**Table of effective electron mass and effective hole mass for crystals of four elements**

For 6 crystals of four elements, we calculated the effective electron mass and effective hole mass with LDA (VWN), using FLEUR, and collect the results in the following table. Before these calculations, the structures were relaxed with a different method, PBE+D3(BJ). The column with the mean atomic mass contains no calculated values. These follow from the formula of each crystal.

<table>
<tr><th>crystal</th><th>structure</th><th>electron mass (mₑ)</th><th>hole mass (mₑ)</th><th>mean atomic mass (u)</th></tr>
<tr><td>Ga4TeSe2S</td><td>P3m1</td><td>0.1</td><td>0.248</td><td>75</td></tr>
<tr><td>MgAl2SiO6</td><td>P-3m1</td><td>0.5</td><td>1.260</td><td>20</td></tr>
<tr><td>WMoTe2Se2</td><td>P-6m2</td><td>0.7</td><td>0.592</td><td>115</td></tr>
<tr><td>Cd3Bi2S2Cl8</td><td>C2/m</td><td>0.7</td><td>1.684</td><td>74</td></tr>
<tr><td>Ga3InSeS3</td><td>P3m1</td><td>0.1</td><td>0.285</td><td>62</td></tr>
<tr><td>ZrSnSe2S2</td><td>P3m1</td><td>0.4</td><td>0.294</td><td>72</td></tr>
</table>

The effective hole mass ranges from 0.248 mₑ for Ga4TeSe2S to 1.684 mₑ for Cd3Bi2S2Cl8. Looking down the table, one sees that the effective electron mass mostly follows the effective hole mass: crystals with a larger effective hole mass usually have a larger effective electron mass. The trend does not hold for MgAl2SiO6 and WMoTe2Se2. Although MgAl2SiO6 has the larger effective hole mass of the two (1.260 mₑ against 0.592 mₑ), its effective electron mass is smaller than that of WMoTe2Se2 (0.5 mₑ against 0.7 mₑ).